**Crystals that contain phosphorus: Drude plasma energy and density of states near the Fermi level**

For 16 crystals that contain phosphorus, I computed the Drude plasma energy and density of states near the Fermi level with the unnamed plane-wave code at the r2SCAN level, and the results are collected in the following table.

| crystal | Drude plasma energy (eV) | DOS within 0.2 eV of the Fermi level (states/eV per atom) |
|---|---|---|
| YP (rock salt) | 1.7 | 0.08 |
| Sc2PC2 (I4/mmm) | 4.6 | 0.28 |
| Rh2P (antifluorite) | 6.8 | 0.30 |
| SnP (rock salt) | 8.8 | 0.31 |
| CaPd2P2 (I4/mmm) | 5.1 | 0.35 |
| Sr2NiCuP2 (P-6m2) | 3.4 | 0.36 |
| LiMg2P2 (I4/mmm) | 3.1 | 0.39 |
| ScP2 (P6/mmm) | 7.8 | 0.43 |
| Mg2Ni3P (R-3m) | 5.0 | 0.49 |
| LaRu2P2 (I4/mmm) | 4.4 | 0.51 |
| HfTiPC (P3m1) | 3.5 | 0.55 |
| CaRh2P2 (I4/mmm) | 3.0 | 0.55 |
| SrRh2P2 (I4/mmm) | 4.4 | 0.58 |
| TaP2 (P6/mmm) | 9.4 | 0.59 |
| BaRh2P2 (I4/mmm) | 4.2 | 0.65 |
| Nb2P3 (P-6m2) | 3.0 | 0.71 |

No clear trend links the densities of states near the Fermi level in the table to the Drude plasma energies. Nb2P3 has the highest density of states near the Fermi level in the table, at 0.71 states/eV per atom, while YP has the lowest, at 0.08 states/eV per atom.